# Volume per atom and formation energy of crystals of space group Cm

For 11 crystals of space group Cm I computed the volume per atom and formation energy with PBEsol in GPAW, and the results are collected in the table below.

```
crystal        volume per atom (Å³)  formation energy (eV/atom)
Ta3AlSi2C5                     10.6                        0.06
HfSiC2                         13.1                       -0.03
VMoH                           10.3                       -0.14
Al3Ga3Sb4As2                   26.9                       -0.17
Ge6TeS5                        20.6                       -0.24
Ge3Sn2TeSe2S2                  24.2                       -0.28
GeSnSeS                        23.4                       -0.33
Ni8Si5Ge3                      12.3                       -0.49
TaW2MoP4                       14.5                       -0.69
CdSnO2                         18.1                       -1.24
BaSrTi2O6                      12.3                       -3.21
```

Ta3AlSi2C5 has the highest formation energy in the table at 0.06 eV/atom, while BaSrTi2O6 has the lowest at -3.21 eV/atom. Sorting by volume per atom tells little about the formation energy here, as the two do not appear to be related.